Computed band gap, density and volume per atom of selected crystals of space group C2/m that contain tungsten

Using the unnamed code at the HSE06 level, we calculated the band gap, density and volume per atom of 11 crystals of space group C2/m that contain tungsten. The values are listed below.

```
crystal  band gap (eV)  density (g/cm³)  volume per atom (Å³)
SrW2O6             2.6              7.3                  14.0
BaW2O6             2.5              7.4                  15.1
AlWO4              2.3              7.7                   9.8
BaW2S6             1.3              5.1                  25.1
BaW2Se6            1.0              6.3                  28.6
AlWS4              0.6              5.0                  19.0
GaWS4              0.5              5.5                  19.3
Ni2Pt2W            0.0             17.3                  13.3
NbW4Mo             0.0             16.0                  16.0
WAs2               0.0             11.1                  16.7
AlWSe4             0.0              6.8                  21.5
```

At the top of the range for volume per atom is BaW2Se6, with 28.6 Å³. At the bottom is AlWO4, with 9.8 Å³. If the crystals are compared in pairs, the one with the larger volume per atom usually has the lower density. BaW2Se6 and AlWS4 go against this tendency. The volume per atom is larger for BaW2Se6 (28.6 Å³) than for AlWS4 (19.0 Å³), whereas the density of BaW2Se6, 6.3 g/cm³, is higher than that of AlWS4, 5.0 g/cm³. Why is BaW2Se6 denser than AlWS4 despite its larger volume per atom? Its atoms are heavier on average, 108.76 u compared with 56.51 u, and density is the mean atomic mass divided by the volume per atom. Comparing WAs2 with SrW2O6 gives another counter-example: the volume per atom of WAs2 is 16.7 Å³ and that of SrW2O6 is 14.0 Å³, so WAs2 has the larger volume per atom, but its density is higher, at 11.1 g/cm³ against 7.3 g/cm³. The larger volume per atom of WAs2 would on its own lower its density, but its atoms are heavier on average than those of SrW2O6, at 111.23 u compared with 61.25 u. As density is mean atomic mass over volume per atom, the heavier atoms decide the outcome.